Using VASP at the r2SCAN level, we obtain the electron affinity and minimum direct gap of 6 films with (0001) faces that contain nitrogen, listed in the table. The crystal structures stem from an earlier relaxation with PBE.

| crystal | crystal structure | film | electron affinity (eV) | minimum direct gap (eV) |
|---|---|---|---|---|
| Ge15Sb2N18(0001) | – | 8 Å, Sb at the surface | 4.468 | 0.890 |
| Ge3N4(0001) | – | 8 Å, N at the surface | 5.153 | 1.032 |
| Ge15As2N18(0001) | – | 8 Å, As at the surface | 4.604 | 1.243 |
| Ge15P2N18(0001) | – | 8 Å, P at the surface | 4.732 | 1.266 |
| Sn3N4(0001) | P6_3/m | 3.5 Å | 4.889 | 1.544 |
| Si3N4(0001) | P6_3/m | 4.4 Å | 4.459 | 1.676 |

In this table the electron affinity and the minimum direct gap show no clear relation. The largest value of the minimum direct gap belongs to Si3N4(0001) (1.676 eV) and the smallest to Ge15Sb2N18(0001) (0.890 eV). Close values of the electron affinity (4.468 eV for Ge15Sb2N18(0001), 4.459 eV for Si3N4(0001)) do not bring close values of the minimum direct gap, which are 0.890 eV and 1.676 eV.